Point defects in crystals that contain titanium: defect formation energy, maximum shift of a host atom and outward shift of the neighbours

The following values of defect formation energy, maximum shift of a host atom and outward shift of the neighbours were obtained by calculation for 14 point defects in crystals that contain titanium. All calculations used MACE-MPA-0 as implemented in MACE 0.3.16.

| crystal | crystal structure | defect | defect formation energy (eV) | max. shift of a host atom (Å) | mean outward shift of neighbours (Å) |
|---|---|---|---|---|---|
| TiTaAl6 | Cmmm | Al vacancy (site 1 of 3), cell of 31 atoms | 2.04 | 0.041 | 0.0 |
| TiZn | CsCl type | Ti-on-Zn antisite, cell of 32 atoms | 0.96 | 0.056 | 0.0 |
| Ti2Al5 | R-3m | Al vacancy (site 3 of 3), cell of 27 atoms | 0.61 | 0.062 | 0.0 |
| Ti3NbN4 | P4/mmm | N vacancy (next to 1 Nb and 5 Ti), cell of 31 atoms | 2.05 | 0.081 | 0.0 |
| Ti3CN2 | P2_1/m | C vacancy, cell of 23 atoms | 1.35 | 0.094 | 0.1 |
| ZrTi2N3 | I4/mmm | Zr vacancy, cell of 29 atoms | 3.54 | 0.121 | 0.1 |
| HfTiN2 | C2 | Hf vacancy (site 3 of 3), cell of 35 atoms | 2.73 | 0.149 | 0.1 |
| SrTi2PbO6 | Pmm2 | O vacancy (site 1 of 4), cell of 29 atoms | 5.20 | 0.184 | 0.1 |
| ZrTi2Pb3O9 | Cmm2 | O vacancy (next to 1 Ti), cell of 29 atoms | 5.29 | 0.228 | 0.0 |
| BaTiO3 | R3m | Ti-on-Ba antisite, cell of 35 atoms | 2.29 | 0.254 | 0.0 |
| TiSiC2 | P3m1 | Si vacancy, cell of 35 atoms | 5.04 | 0.300 | 0.3 |
| ZrHfTiGeO8 | I-4 | O vacancy (next to 1 Ge), cell of 23 atoms | 3.98 | 0.305 | -0.3 |
| ZrTiO4 | I-4m2 | Ti vacancy, cell of 29 atoms | 13.72 | 0.548 | 0.2 |
| La4Ti5Te3O24 | P1 | Ti vacancy (site 1 of 5), cell of 35 atoms | 9.94 | 0.588 | 0.2 |

A higher defect formation energy mostly goes together with a larger maximum shift of a host atom in this table. One departure from this concerns the O vacancy in ZrTi2Pb3O9 and the O vacancy in ZrHfTiGeO8. Although the defect formation energy of the O vacancy in ZrTi2Pb3O9 is higher, at 5.29 eV against 3.98 eV, its maximum shift of a host atom is smaller, at 0.228 Å against 0.305 Å. Another exception is found for the Al vacancy in TiTaAl6 and the Al vacancy in Ti2Al5. Although the Al vacancy in TiTaAl6 has the higher defect formation energy (2.04 eV, against 0.61 eV for the Al vacancy in Ti2Al5), its maximum shift of a host atom of 0.041 Å is smaller than that of the Al vacancy in Ti2Al5, which is 0.062 Å. Of the crystals listed, 6 contain oxygen. Their mean maximum shift of a host atom is 0.351 Å, while that of the others is 0.113 Å. Among these crystals the maximum shift of a host atom is largest for the Ti vacancy in La4Ti5Te3O24 (0.588 Å) and smallest for the Al vacancy in TiTaAl6 (0.041 Å).

Defect energies are for neutral defects, with atoms exchanged against the pure elements.